# Values of density, maximum zone-centre phonon frequency without LO shift and minimum optical phonon frequency calculated for crystals that contain selenium

For 8 crystals that contain selenium, the density, maximum zone-centre phonon frequency without LO shift and minimum optical phonon frequency were calculated with MACE-MPA-0+D3(BJ). The calculations were performed with MACE 0.3.16, and the results are collected in the table.

```
crystal      structure  density (g/cm³)  max. phonon at Γ, no LO shift (cm⁻¹)  min. optical phonon at Γ (cm⁻¹)
Hf2TiSe3S3        P3m1            6.254                                327.12                             16.1
Zr3Se4S2          C2/m            5.088                                292.94                             58.5
Sc3SbTe4Se2         Pm            5.615                                235.62                             52.1
GeSn2Se6          C2/m            5.924                                213.47                             28.4
HgSe            P3_221            8.820                                204.48                             27.1
Ta2InBiSe8          P2            7.373                                195.57                            -26.4
Cd3TeSe2          P3m1            5.569                                184.38                             25.5
Cs5SeCl3         P-62m            2.843                                183.13                            -28.8
```

With 8.820 g/cm³, HgSe has the highest density of all crystals in the table, whereas the density of Cs5SeCl3 is lowest, at 2.843 g/cm³. The density does not follow the maximum zone-centre phonon frequency without LO shift in any clear way for these crystals. For Cd3TeSe2 and Cs5SeCl3, nearly identical maximum zone-centre phonon frequencies without LO shift (184.38 cm⁻¹ vs 183.13 cm⁻¹) are accompanied by distinctly different densities (5.569 g/cm³ vs 2.843 g/cm³).

By convention, imaginary phonon frequencies are reported as negative values in the table. Any such value indicates that the structure is unstable in the form considered.